Each of the 9 films that contain cobalt in the table was calculated with r2SCAN using GPAW 26.7.0, and the columns give their density of states near the Fermi level and work function. The geometries entering these calculations come from an earlier relaxation with PBEsol.

| crystal | crystal structure | film | DOS within 0.2 eV of the Fermi level (states/eV per atom) | work function (eV) |
|---|---|---|---|---|
| Ta3Co2Mo(110) | Fmm2 | 6.4 Å | 1.1 | 4.44 |
| CoSn(10-10) | P6/mmm | 7.5 Å | 0.8 | 4.26 |
| VCo2NiSi2(010) | P2_1/m | 7.1 Å | 0.7 | 4.86 |
| Co3PtGe4(100) | – | 11 Å, Pt at the surface | 0.5 | 5.11 |
| AlCo(110) | CsCl type | 12.0 Å | 0.5 | 4.92 |
| CoReB(100) | Pnma | 8.3 Å | 0.8 | 5.34 |
| TiCoCu2(110) | P4mm | 8.6 Å | 0.5 | 4.61 |
| Co2C(110) | Pnnm | 12.2 Å | 1.1 | 4.41 |
| Ta2Co3Si4(111) | – | 9 Å, Ta at the surface | 0.4 | 3.64 |

The largest work function in the table belongs to CoReB(100) (5.34 eV), the smallest to Ta2Co3Si4(111) (3.64 eV). The work function does not follow the density of states near the Fermi level in any recognisable way here.